Take 11 crystals that contain lanthanum. Their mean nearest-neighbour distance, density of states near the Fermi level, density and formation energy were worked out with PBE in VASP, and that is what the table shows.

| crystal | structure | mean nearest-neighbour distance (Å) | DOS within 0.2 eV of the Fermi level (states/eV per atom) | density (g/cm³) | formation energy (eV/atom) |
|---|---|---|---|---|---|
| KLaAl2Ge2 | Pmm2 | 2.778 | 0.4 | 4.089 | -0.326 |
| LaEuAl8 | Cmmm | 2.750 | 0.5 | 3.960 | -0.326 |
| LaAlPb | I4_1md | 2.953 | 0.5 | 7.256 | -0.376 |
| LaFeSi | I4_1md | 2.626 | 1.2 | 5.932 | -0.379 |
| LaCo2Si2 | I4/mmm | 2.464 | 0.8 | 6.447 | -0.730 |
| LaPd2As2 | P4/mmm | 2.723 | 0.4 | 8.255 | -0.869 |
| LaY3P4 | I4/mmm | 2.858 | 0.1 | 4.573 | -1.613 |
| LaFePO | P4/nmm | 2.290 | 0.4 | 6.110 | -1.980 |
| LaCoO3 | cubic perovskite | 2.076 | 0.8 | 7.239 | -2.219 |
| LaNbAlPbO6 | F-43m | 2.104 | 0.5 | 7.571 | -2.570 |
| CaLaTi2O6 | Fm-3m | 2.123 | 0.3 | 5.102 | -3.184 |

The formation energy and the mean nearest-neighbour distance go the same way on the whole, in that the higher the one, the larger the other, as a rule rather than without fail. The tendency does not hold for every pair. LaFeSi has the higher formation energy (-0.379 eV/atom against -1.613 eV/atom for LaY3P4), yet its mean nearest-neighbour distance of 2.626 Å is smaller than that of LaY3P4, at 2.858 Å. LaAlPb comes out with the largest mean nearest-neighbour distance in the table, 2.953 Å, while LaCoO3 has the smallest, 2.076 Å.